Using VASP at the PBEsol level, we obtained the maximum zone-centre phonon frequency without LO shift, minimum optical phonon frequency and mean nearest-neighbour distance of 17 crystals of space group Pm-3m, as listed below.

```
crystal   max. phonon at Γ, no LO shift (cm⁻¹)  min. optical phonon at Γ (cm⁻¹)  mean nearest-neighbour distance (Å)
Cs3TeF                                     162                            31.98                                 3.12
Sr3SbCl3                                   185                            44.40                                 3.11
Rb3AuO                                     182                            27.40                                 2.97
Ca3BiP                                     360                            24.59                                 2.90
BaCa3O                                     215                          -174.87                                 2.85
Lu4As3P                                    252                            75.54                                 2.79
SnPb3O                                     101                            31.67                                 2.71
Ca3GeO                                     348                            87.44                                 2.53
Na3TeF                                     243                           108.58                                 2.53
Cd3SiO                                     356                           -84.80                                 2.45
Sc3SnC                                     516                           145.45                                 2.43
SrCa3F8                                    393                           117.88                                 2.38
CoRu3Si8                                   368                           -73.45                                 2.32
Zn3SbN                                     337                           -52.97                                 2.29
HfV3C4                                     812                           176.30                                 2.13
Mg3NF3                                     586                           191.80                                 2.11
NbO                                        511                           165.47                                 2.09
```

- Across the table, maximum zone-centre phonon frequency without LO shift and mean nearest-neighbour distance broadly move in opposite directions.
- Exceptions do occur. Ca3BiP has a higher maximum zone-centre phonon frequency without LO shift than Na3TeF (360 cm⁻¹ against 243 cm⁻¹), yet its mean nearest-neighbour distance is larger (2.90 Å against 2.53 Å).
- In Sr3SbCl3 and SnPb3O we find one more exception: Sr3SbCl3 has the higher maximum zone-centre phonon frequency without LO shift (185 cm⁻¹ vs. 101 cm⁻¹), while its mean nearest-neighbour distance is larger (3.11 Å vs. 2.71 Å).
- Cs3TeF shows the largest mean nearest-neighbour distance in the set, 3.12 Å, and NbO the smallest, 2.09 Å.

As is customary, imaginary phonon frequencies are reported in the table as negative numbers, and any such value signals that the structure is not stable in this form.